### Computed effective hole mass and minimum direct gap for a set of crystals of three elements

The following table lists 10 crystals of three elements together with their effective hole mass and minimum direct gap, values that were obtained from PBE+D3(BJ) calculations carried out in CP2K. It should be kept in mind that the mean atomic mass is determined by the formula and is not an outcome of the calculations.

| crystal | structure | hole mass (mₑ) | mean atomic mass (u) | minimum direct gap (eV) |
|---|---|---|---|---|
| CsBiO2 | R-3m | 1.43 | 93.47 | 1.38 |
| Sn5Se2S8 | P3m1 | 0.58 | 67.20 | 1.07 |
| CsP4F13 | I-4 | 4.23 | 27.99 | 4.89 |
| RbLaS2 | R-3m | 0.70 | 72.12 | 2.68 |
| Ca2PF | P-3m1 | 0.45 | 32.53 | 0.44 |
| Ga2AsP | P3m1 | 0.14 | 61.34 | 0.83 |
| CsMgF3 | cubic perovskite | 1.37 | 42.84 | 6.82 |
| Cd6SeS5 | P-4m2 | 0.28 | 76.14 | 0.93 |
| Al5Sb3As2 | I-4m2 | 0.19 | 65.00 | 0.91 |
| ZnCdTe2 | P3m1 | 0.22 | 108.25 | 0.78 |

The largest minimum direct gap in the table is found for CsMgF3, namely 6.82 eV, and the smallest for Ca2PF, namely 0.44 eV. Looking across the table, the minimum direct gap is mostly larger where the effective hole mass is larger, even if this does not hold for every pair of crystals. The comparison between Ca2PF and Al5Sb3As2 does not fit this picture. The effective hole mass of Ca2PF is 0.45 mₑ, larger than the 0.19 mₑ of Al5Sb3As2, but the minimum direct gap of Ca2PF is smaller, at 0.44 eV compared with 0.91 eV.